Calculations with PBEsol in Quantum ESPRESSO were carried out for 9 crystals of space group Imma, and the resulting maximum atomic spin moment and formation energy are collected in the table. No calculation is needed for the mean atomic mass, which is fixed by the formula of each crystal.

```
crystal	max. spin moment of an atom (μB)	mean atomic mass (u)	formation energy (eV/atom)
MnFeNi5Pt	3.21	74.9	-0.14
VZnCrO4	2.25	33.2	-2.01
LiTiCrO4	2.19	24.4	-2.58
NbCrN2	2.04	43.2	-0.87
CoNi	1.71	58.8	0.01
FePdB2	0.88	46.0	-0.17
FeNiB2	0.80	34.0	-0.38
Li2CoNiO4	0.78	24.4	-1.47
FePtB2	0.77	68.1	-0.15
```

The smallest maximum atomic spin moment is obtained for FePtB2 (0.77 μB) and the largest maximum atomic spin moment for MnFeNi5Pt (3.21 μB). No clear relation between maximum atomic spin moment and formation energy is seen in this table. No monotonic change in maximum atomic spin moment is seen when one element is replaced by the next one down its group: FeNiB2 0.80 μB, FePdB2 0.88 μB, FePtB2 0.77 μB. Li2CoNiO4 and FePtB2 have almost the same maximum atomic spin moment (0.78 μB and 0.77 μB), but clearly differ in formation energy (-1.47 eV/atom and -0.15 eV/atom). Of the crystals listed, 3 contain boron. Their mean maximum atomic spin moment is 0.82 μB, against 2.03 μB for the remainder.